Work function and density of states near the Fermi level in films with (001) faces from calculations

This table lists the work function and density of states near the Fermi level of 18 films with (001) faces. The values were calculated with revPBE in GPAW 26.7.0. The crystal structures had been relaxed with PBE before these calculations.

```
crystal         crystal structure                     film  work function (eV)  DOS within 0.2 eV of the Fermi level (states/eV per atom)
YSb(001)                rock salt                   12.4 Å               3.999                                                       0.12
Au2Pd(001)                      –  12 Å, Au at the surface               4.983                                                       0.43
IrSi(001)                    Pnma                    6.3 Å               4.725                                                       0.39
In(001)                       bcc                   11.5 Å               3.664                                                       0.54
Cu2As(001)                 P4/nmm                   11.9 Å               4.597                                                       0.42
TiN(001)                rock salt                    8.5 Å               2.616                                                       0.53
Al4Ni(001)                   I4/m                    9.7 Å               4.121                                                       0.33
YBi(001)                rock salt                   15.8 Å               3.853                                                       0.14
CoMoSi(001)                  Pnma                   10.4 Å               4.290                                                       0.93
WGe2(001)                  I4/mmm                    8.3 Å               4.407                                                       0.66
Au(001)                       fcc                   14.6 Å               4.599                                                       0.24
TiNiSi(001)                P4/nmm                   18.6 Å               3.334                                                       0.54
Fe2Ni(001)                 I4/mmm                   22.2 Å               4.494                                                       0.85
Nb4AlTe8(001)               F-43m                    5.6 Å               4.671                                                       0.97
NiSi(001)                    Pnma                   11.2 Å               4.358                                                       0.40
GaAu(001)                       –  10 Å, Ga at the surface               4.127                                                       0.48
Au3Sn8Pb4(001)                  –  10 Å, Pb at the surface               3.782                                                       0.50
MnS(001)                rock salt                   20.4 Å               3.902                                                       0.45
```

The largest work function in the table belongs to Au2Pd(001) (4.983 eV). The smallest work function belongs to TiN(001) (2.616 eV). The density of states near the Fermi level does not show a clear connection to the work function here.